In this exercise we examine 6 crystals of space group Cm that contain selenium. The table reports their formation energy, volume per atom and density, each calculated with PET-OMAD-S as implemented in UPET.

| crystal | formation energy (eV/atom) | volume per atom (Å³) | density (g/cm³) |
|---|---|---|---|
| Mg6TeSe2S3 | −1.2370 | 25.30 | 2.886 |
| AlGaSe3 | −0.6208 | 22.10 | 5.013 |
| Zn5CdTeSe3S2 | −0.6198 | 23.04 | 5.212 |
| Pb7Te3Se3S | −0.4453 | 30.21 | 8.253 |
| Zn4SnTe4Se | −0.2962 | 26.15 | 6.157 |
| Bi2Sb2Te5Se | −0.1905 | 31.73 | 7.214 |

On the whole, crystals with a higher density also have a higher formation energy. One exception is Pb7Te3Se3S. Its density of 8.253 g/cm³ exceeds the 6.157 g/cm³ of Zn4SnTe4Se, while its formation energy, at −0.4453 eV/atom, is lower than that of Zn4SnTe4Se, at −0.2962 eV/atom. The formation energy ranges from −1.2370 eV/atom for Mg6TeSe2S3 to −0.1905 eV/atom for Bi2Sb2Te5Se. Grouping the table, we obtain a mean formation energy of −0.7674 eV/atom for the 3 crystals that contain sulfur and of −0.3692 eV/atom for all others.